The electron affinity, ionisation energy and band gap of films with (110) faces

For 9 films with (110) faces, the table gives the electron affinity, ionisation energy and band gap. The values come from calculations with LDA, carried out in SIESTA 5.4.2. The crystal structures had been relaxed beforehand with a different method, PBE.

```
crystal        crystal structure             film  electron affinity (eV)  ionisation energy (eV)  band gap (eV)
In2Ge2O7(110)               C2/m           15.9 Å                    6.33                   7.542            1.2
GeSe2(110)                 I-42d            8.6 Å                    4.67                   6.078            1.4
AlAs(110)            zinc blende           18.2 Å                    4.47                   5.414            0.9
Si(110)                     Ia-3  9.4 Å, H-capped                    4.14                   4.657            0.5
CuBS2(110)                 I-42d            7.1 Å                    4.02                   5.508            1.5
ZnBeO2(110)                I-42d            7.6 Å                    3.99                   6.682            2.7
GeSn(110)            zinc blende  6.6 Å, H-capped                    3.85                   4.705            0.9
Sc2InN3(110)              I4/mmm            4.6 Å                    3.39                   4.233            0.8
ZrHfO4(110)               I4_1/a            5.4 Å                    2.93                   5.741            2.8
```

At 2.8 eV, the band gap of ZrHfO4(110) is the largest in the table. At the other end stands Si(110), with 0.5 eV. Crystals with a larger band gap tend to have a higher ionisation energy as well. Compare ZrHfO4(110) with In2Ge2O7(110). The band gap is 2.8 eV for ZrHfO4(110) and 1.2 eV for In2Ge2O7(110). The ionisation energy, however, is 5.741 eV for ZrHfO4(110) and 7.542 eV for In2Ge2O7(110), so it is lower for ZrHfO4(110).